For a first look at crystals that contain chlorine, the table shows the refractive index and minimum direct gap of 9 of them, as calculated with PBE+D3(BJ) in Quantum ESPRESSO. A different method, PBEsol, was used earlier to relax the crystal structures.

| crystal | long-wavelength refractive index | minimum direct gap (eV) |
|---|---|---|
| KCl (rock salt) | 1.5 | 5.27 |
| RbCl (rock salt) | 1.5 | 5.06 |
| CsCl (rock salt) | 1.6 | 5.09 |
| NaCl (rock salt) | 1.6 | 5.20 |
| Li3Cl2F (I4/mmm) | 1.6 | 6.38 |
| Rb2SnCl6 (Fm-3m) | 1.7 | 2.47 |
| Cs2TeCl6 (Fm-3m) | 1.8 | 2.84 |
| AgCl (rock salt) | 2.3 | 3.21 |
| AgCl (CsCl type) | 2.5 | 2.41 |

Crystals with a larger minimum direct gap mostly have a lower refractive index. Here is one case that does not fit: the minimum direct gap is 6.38 eV for Li3Cl2F and 5.06 eV for RbCl, while the refractive index is 1.6 for Li3Cl2F and 1.5 for RbCl, so Li3Cl2F has the higher refractive index of the two. Here is one more case that breaks the pattern. The minimum direct gap is larger for AgCl (rock salt) (3.21 eV) than for Rb2SnCl6 (2.47 eV), yet the refractive index of AgCl (rock salt), 2.3, is higher than the 1.7 found for Rb2SnCl6. The largest minimum direct gap belongs to Li3Cl2F (6.38 eV), and the smallest to AgCl (CsCl type) (2.41 eV).